# Crystals of space group Aem2: calculated shear modulus, density and volume per atom

Using MACE-MPA-0 as implemented in MACE, we computed the shear modulus, density and volume per atom of 11 crystals of space group Aem2. The table below summarizes these values.

```
crystal      shear modulus (GPa)  density (g/cm³)  volume per atom (Å³)
La2TeSO2                   30.52              6.0                  21.5
ZnCu2GeTe4                 17.33              5.7                  28.4
ZnCdSn2Sb4                 11.32              5.5                  34.2
In2CdTe2Se2                12.77              5.3                  34.0
AlInAg2Se4                 11.76              5.1                  27.4
ZnAg2SnS4                  14.36              4.6                  23.7
CuInS2                     20.90              4.6                  21.9
Zn2GaAgS4                  24.25              4.3                  21.3
Mg2SiSnN4                  67.69              4.1                  12.6
AlGa                       15.84              4.1                  19.8
MgAg2SiS4                  14.57              3.7                  22.2
```

Crystals with a higher shear modulus tend to have a smaller volume per atom. The trend does not hold for La2TeSO2 and AlGa. Although the shear modulus of La2TeSO2, 30.52 GPa, is higher than that of AlGa, 15.84 GPa, its volume per atom is larger, at 21.5 Å³ against 19.8 Å³. Among these crystals, Mg2SiSnN4 has the highest shear modulus at 67.69 GPa, while ZnCdSn2Sb4 has the lowest at 11.32 GPa.